The following table gives the calculated elastic constant C33 and mean nearest-neighbour distance of 12 crystals that contain indium. The calculations were carried out with vdW-DF-C09 in SIESTA.

| crystal | structure | C33 (GPa) | mean nearest-neighbour distance (Å) |
|---|---|---|---|
| In2Te5 | I4/m | 54.4 | 2.89 |
| In2SbN | P-4m2 | 68.8 | 2.40 |
| InBSbP | R3m | 176.6 | 2.21 |
| SrInSn | P6_3/mmc | 42.3 | 3.07 |
| InP | wurtzite | 124.7 | 2.57 |
| Ga2InSbAs2 | P3m1 | 109.7 | 2.57 |
| In2PN | P-4m2 | 108.7 | 2.32 |
| In3AgSb2Te2 | P-4m2 | 57.0 | 2.81 |
| In4CuAg | I422 | 122.3 | 2.83 |
| ScAlIn2O6 | R3 | 234.3 | 2.00 |
| In2O3 | P-3m1 | 148.9 | 2.17 |
| InBN2 | P3m1 | 530.6 | 1.72 |

Among the crystals listed, InBN2 has the highest elastic constant C33, at 530.6 GPa, whereas the lowest elastic constant C33, 42.3 GPa, belongs to SrInSn. The mean nearest-neighbour distance and the elastic constant C33 are broadly related in the opposite sense, a larger mean nearest-neighbour distance usually going with a lower elastic constant C33. An exception is provided by In4CuAg and In2SbN. The mean nearest-neighbour distance is larger for In4CuAg, at 2.83 Å compared with 2.40 Å, yet the elastic constant C33 of In4CuAg is higher, at 122.3 GPa compared with 68.8 GPa. The mean elastic constant C33 is 236.0 GPa among the 3 crystals that contain nitrogen and 118.9 GPa among the remaining ones.